The following table covers 10 crystals of space group R-3c. It shows their calculated band gaps, obtained with rev-vdW-DF2 in Quantum ESPRESSO 7.5. Keep in mind that the mean atomic mass is fixed by the formula. It is not an outcome of the calculations.

| crystal | mean atomic mass (u) | band gap (eV) |
|---|---|---|
| B2O3 | 13.92 | 4.644 |
| N | 14.01 | 7.072 |
| AlB2N3 | 15.10 | 2.871 |
| ScB2N3 | 18.10 | 0.574 |
| B2S3 | 23.56 | 1.190 |
| InB2N3 | 29.74 | 2.088 |
| B2SbN3 | 30.90 | 0.000 |
| B2Te3 | 80.88 | 0.369 |
| IrTe6Cl3 | 106.42 | 0.965 |
| IrTe6I3 | 133.85 | 0.778 |

Most crystals with a higher mean atomic mass have a smaller band gap. This is a tendency, not a strict rule. Not every pair fits. Compare IrTe6I3 (mean atomic mass 133.85 u, band gap 0.778 eV) with B2SbN3 (mean atomic mass 30.90 u, band gap 0.000 eV). The mean atomic mass is higher for IrTe6I3, and yet the band gap is larger.